## Crystals of space group P2_1/m: calculated minimum direct gaps

For 12 crystals of space group P2_1/m, we calculated the minimum direct gaps with PBE, using SIESTA 5.4.2. The results are given below. All structures used here were relaxed beforehand with PBEsol. The mean atomic mass follows from the formula alone and does not depend on the calculations.

<table>
<tr><th>crystal</th><th>mean atomic mass (u)</th><th>minimum direct gap (eV)</th></tr>
<tr><td>Mn2SO</td><td>39.5</td><td>0.26</td></tr>
<tr><td>Pb3TeSe2</td><td>151.2</td><td>0.51</td></tr>
<tr><td>Si2PbN4</td><td>45.6</td><td>1.07</td></tr>
<tr><td>Sc2InN3</td><td>41.1</td><td>1.30</td></tr>
<tr><td>TaVO5</td><td>44.6</td><td>1.70</td></tr>
<tr><td>ZrSi2N4</td><td>29.1</td><td>1.87</td></tr>
<tr><td>HfSi2N4</td><td>41.5</td><td>2.27</td></tr>
<tr><td>TaNbO5</td><td>50.6</td><td>2.75</td></tr>
<tr><td>ZrTiO4</td><td>33.8</td><td>3.36</td></tr>
<tr><td>LaLuO3</td><td>72.4</td><td>4.03</td></tr>
<tr><td>ZrSiO4</td><td>30.6</td><td>4.21</td></tr>
<tr><td>HfGeO4</td><td>52.5</td><td>4.32</td></tr>
</table>

HfGeO4 has the largest minimum direct gap in the table, and Mn2SO has the smallest minimum direct gap. Ordering the crystals by minimum direct gap does not produce a recognizable trend in the mean atomic mass. The mean minimum direct gap is 2.95 eV among the 7 crystals that contain oxygen and 1.40 eV among the rest.